### Crystals of space group Cm and their density and formation energy

We ran rev-vdW-DF2 calculations in VASP on 13 crystals of space group Cm, and what you see in the table are the resulting density and formation energy.

<table>
<tr><th>crystal</th><th>density (g/cm³)</th><th>formation energy (eV/atom)</th></tr>
<tr><td>Ni3BrCl5</td><td>3.97</td><td>-0.7301</td></tr>
<tr><td>Sc2Te2S</td><td>4.79</td><td>-1.3222</td></tr>
<tr><td>MgZn3O4</td><td>4.85</td><td>-1.5349</td></tr>
<tr><td>BiSb3S8</td><td>4.88</td><td>-0.3630</td></tr>
<tr><td>FeCuI4</td><td>5.78</td><td>-0.3656</td></tr>
<tr><td>GeTe3O</td><td>5.78</td><td>-0.2327</td></tr>
<tr><td>ZnSn7Se8</td><td>5.89</td><td>-0.4305</td></tr>
<tr><td>GeBiSbSe4</td><td>6.40</td><td>-0.2895</td></tr>
<tr><td>Bi6Te3SeS5</td><td>7.10</td><td>-0.3267</td></tr>
<tr><td>HfCu2SnO4</td><td>7.44</td><td>-1.6482</td></tr>
<tr><td>Hf3Te2Se3S</td><td>7.45</td><td>-1.2259</td></tr>
<tr><td>Ti2W2Te7S</td><td>7.59</td><td>-0.3641</td></tr>
<tr><td>ZrPt2Te3Se3</td><td>8.15</td><td>-0.5919</td></tr>
</table>

For density, the two ends are ZrPt2Te3Se3 at 8.15 g/cm³ and Ni3BrCl5 at 3.97 g/cm³. Formation energy and density don't seem to be connected in any clear way for these crystals. If you look at FeCuI4 and Ti2W2Te7S, the formation energy is close, -0.3656 eV/atom versus -0.3641 eV/atom, but the density is 5.78 g/cm³ versus 7.59 g/cm³, which is a clear difference. The 5 crystals that contain selenium have a mean density of 7.00 g/cm³, and the rest have one of 5.63 g/cm³.